### Calculated distance to the site's neighbours, substitution energy and change in volume per atom for a set of point defects in crystals that contain silicon

For 9 point defects in crystals that contain silicon, the distance to the site's neighbours, substitution energy and change in volume per atom listed in the table are results of calculations carried out with UPET at the PET-OMat-S level.

```
crystal,crystal structure,defect,mean distance to neighbours (Å),substitution energy (eV),change in volume (%)
Si3Ge3N8,R-3m,"Bi-doped, cell of 28 atoms",2.165,5.2,4.8
SrAl2Si2,P-3m1,"Pb-doped, cell of 30 atoms",2.756,1.3,2.5
PdPt3Si4,Pm,"As-doped, cell of 32 atoms",2.700,0.9,1.1
TiNiSi2,Pmmm,"Zn-doped, cell of 32 atoms",2.708,0.8,1.6
PdPtSi,half-Heusler,"Ge-doped, cell of 24 atoms",2.539,0.8,1.0
Si5Ge3,P3m1,"B-doped, cell of 32 atoms",2.144,0.8,-2.5
ScCo2Si2,I4/mmm,"Ni-doped, cell of 25 atoms",2.276,0.1,0.1
Si3Ge,P3m1,"P-doped, −1.5% biaxial strain in the (0001) plane, cell of 36 atoms",2.342,-0.1,-0.5
Si7Sn3,R3m,"Ga-doped, cell of 40 atoms",2.419,-0.2,-1.1
```

The data suggest that the substitution energy is generally higher in crystals whose change in volume per atom is larger. A counterexample is provided by Ni-doped ScCo2Si2, whose change in volume per atom is larger than that of B-doped Si5Ge3 (0.1 % against -2.5 %) while its substitution energy is lower (0.1 eV against 0.8 eV). The change in volume per atom spans the range from -2.5 % for B-doped Si5Ge3 to 4.8 % for Bi-doped Si3Ge3N8.

The defect energies are for neutral defects, with atoms exchanged with the pure elements.